Table of Young's modulus, maximum zone-centre phonon frequency without LO shift, elastic constant C13 and elastic constant C44 for crystals that contain tungsten

The table lists Young's modulus, maximum zone-centre phonon frequency without LO shift, elastic constant C13 and elastic constant C44 for 9 crystals that contain tungsten. All values were calculated at the PET-OMat-S level with UPET.

| crystal | structure | Young's modulus (GPa) | max. phonon at Γ, no LO shift (cm⁻¹) | C13 (GPa) | C44 (GPa) |
|---|---|---|---|---|---|
| Cu5W | P6_322 | 126.8 | 227.21 | 108.7 | 28.97 |
| V2Ni9W | R3m | 225.5 | 276.19 | 136.4 | 70.47 |
| Ta2WC3 | I4/mmm | 455.0 | 657.87 | 156.3 | 134.95 |
| NbW2Mo | P4mm | 269.0 | 251.24 | 165.0 | 87.21 |
| TiV3W8 | P-4m2 | 196.5 | 303.89 | 174.8 | 88.58 |
| TiTaW2 | P4/mmm | 105.3 | 246.79 | 179.0 | 35.53 |
| Co3W3SiGe2 | P-62m | 281.7 | 392.01 | 185.3 | 125.06 |
| TiTaW5Mo | R3m | 226.5 | 273.04 | 198.6 | 91.12 |
| MnFeW2 | P4/mmm | 156.8 | 174.31 | 222.9 | 103.50 |

- Where the Young's modulus is higher, the maximum zone-centre phonon frequency without LO shift is usually higher too.
- An example against the trend: NbW2Mo has a Young's modulus of 269.0 GPa, TiV3W8 one of 196.5 GPa. The maximum zone-centre phonon frequency without LO shift of NbW2Mo is 251.24 cm⁻¹, which is lower than 303.89 cm⁻¹ for TiV3W8.
- Of all entries, Ta2WC3 has the highest Young's modulus, 455.0 GPa. TiTaW2 has the lowest one, 105.3 GPa.